**Worked example: the volume per atom and formation energy of crystals of space group Cm**

For 6 crystals of space group Cm, the volume per atom and formation energy were computed with PBE. The program used was VASP. The table summarises the results.

```
crystal,volume per atom (Å³),formation energy (eV/atom)
Cd6Se5S,29.17,-0.621
AlGa2Sb2As,27.90,-0.198
GaIn2As3,27.61,-0.260
Hf3W4Si5,16.77,-0.086
SmErTa2Co22,12.61,-0.089
Fe2Rh11OsC6,11.55,0.314
```

Of the crystals in the table, Fe2Rh11OsC6 has the highest formation energy, 0.314 eV/atom, and Cd6Se5S has the lowest, -0.621 eV/atom. In most cases, a crystal whose formation energy is higher has a volume per atom that is smaller. The tendency does not hold for every pair. Compare AlGa2Sb2As and GaIn2As3: AlGa2Sb2As has the higher formation energy (-0.198 eV/atom against -0.260 eV/atom), while its volume per atom is larger (27.90 Å³ against 27.61 Å³).